Ionisation energy and band gap for a set of films that contain zinc

This table contains 11 films that contain zinc. Their ionisation energy and band gap were computed with PBEsol+D3(BJ) in SIESTA.

```
crystal          crystal structure   film  ionisation energy (eV)  band gap (eV)
ZnHgF4(100)                   Cmmm  7.0 Å                     8.2           2.19
CdZnS2(11-20)                 P3m1  3.9 Å                     6.4           2.96
Zn3Cd2S5(11-20)                R3m  7.8 Å                     6.3           2.45
Zn3SeS2(100)                  Imm2  9.6 Å                     6.0           2.46
ZnSe(110)              zinc blende  6.0 Å                     5.7           2.07
ZnCdO2(100)                 Pmn2_1  6.8 Å                     5.7           0.97
ZnCdSe2(11-20)                 R3m  6.2 Å                     5.6           1.85
Zn2AsBr(11-20)                 R3m  6.1 Å                     5.2           1.63
ZnO(001)                 rock salt  6.4 Å                     4.8           1.06
MgZnO2(110)                 P4/mmm  8.5 Å                     4.4           1.53
Mg4ZnO5(001)                  Immm  7.4 Å                     4.2           1.53
```

Crystals with a larger band gap tend to have a higher ionisation energy as well. An exception is formed by Zn2AsBr(11-20) and ZnCdO2(100): Zn2AsBr(11-20) has the larger band gap (1.63 eV against 0.97 eV), yet its ionisation energy is lower (5.2 eV against 5.7 eV). Among the crystals listed, ZnHgF4(100) has the highest ionisation energy, at 8.2 eV, and Mg4ZnO5(001) the lowest, at 4.2 eV.